The table collects the calculated defect formation energy, maximum shift of a host atom and outward shift of the neighbours of 14 point defects in crystals that contain cadmium, obtained with PET-MAD-S 1.6 as implemented in UPET.

| crystal | crystal structure | defect | defect formation energy (eV) | max. shift of a host atom (Å) | mean outward shift of neighbours (Å) |
|---|---|---|---|---|---|
| Ca2MgCdI2N2 | Cmm2 | Mg-on-Cd antisite, cell of 32 atoms | −1.3 | 0.173 | −0.172 |
| CdPb3Te2Se2 | R-3m | Pb-on-Cd antisite, cell of 32 atoms | −0.1 | 0.124 | 0.121 |
| CdAuSn2 | P-3m1 | Au-on-Cd antisite, cell of 36 atoms | 0.0 | 0.143 | −0.085 |
| Cd4SeS3 | P3m1 | Se-on-S antisite (site 1 of 3), cell of 32 atoms | 0.2 | 0.086 | 0.075 |
| Li4In2CdPd | R3m | Cd-on-Li antisite (site 2 of 4), cell of 32 atoms | 0.2 | 0.052 | 0.023 |
| Zn3CdSeS3 | P3m1 | Se-on-S antisite (next to 3 Cd and 1 Zn), +3% biaxial strain in the (0001) plane, cell of 32 atoms | 0.3 | 0.085 | 0.075 |
| Cd3Os4Si3 | C2/m | Cd vacancy (next to 4 Cd and 8 Os), cell of 29 atoms | 0.6 | 1.082 | −0.163 |
| MgCd2Hg3Te6 | P3m1 | Te vacancy (next to 3 Hg and 1 Mg), cell of 35 atoms | 1.7 | 2.013 | −0.106 |
| Cd2SeS | R-3m | Se vacancy, cell of 27 atoms | 1.8 | 0.198 | 0.195 |
| CdSnAs2 | I-42d | Cd vacancy, cell of 31 atoms | 2.2 | 0.312 | −0.298 |
| Zn3Cd2S5 | R3m | S vacancy (site 1 of 5), cell of 29 atoms | 2.5 | 0.538 | −0.324 |
| ZnCd2Se2S | I-4m2 | Se vacancy, cell of 29 atoms | 3.0 | 0.764 | −0.108 |
| Cd5Te3Se2 | Cm | Cd-on-Te antisite (site 3 of 3), cell of 30 atoms | 3.1 | 0.712 | −0.083 |
| ZnCdTeSe | P3m1 | Te vacancy, cell of 35 atoms | 3.3 | 1.118 | −0.136 |

The highest defect formation energy in the table is found for the Te vacancy in ZnCdTeSe (3.3 eV), and the lowest defect formation energy for the Mg-on-Cd antisite in Ca2MgCdI2N2 (−1.3 eV). Crystals with a higher defect formation energy tend to have a larger maximum shift of a host atom as well.

Counter to the trend, the Se-on-S antisite in Zn3CdSeS3 shows a maximum shift of a host atom of 0.085 Å, which is smaller than the 0.173 Å found for the Mg-on-Cd antisite in Ca2MgCdI2N2, even though the Se-on-S antisite in Zn3CdSeS3 has the higher defect formation energy (0.3 eV against −1.3 eV). The 4 crystals that contain zinc have a mean defect formation energy of 2.3 eV, compared with 0.8 eV for the remaining crystals.

The energies reported are those of neutral defects, for which atoms are exchanged with the pure elements.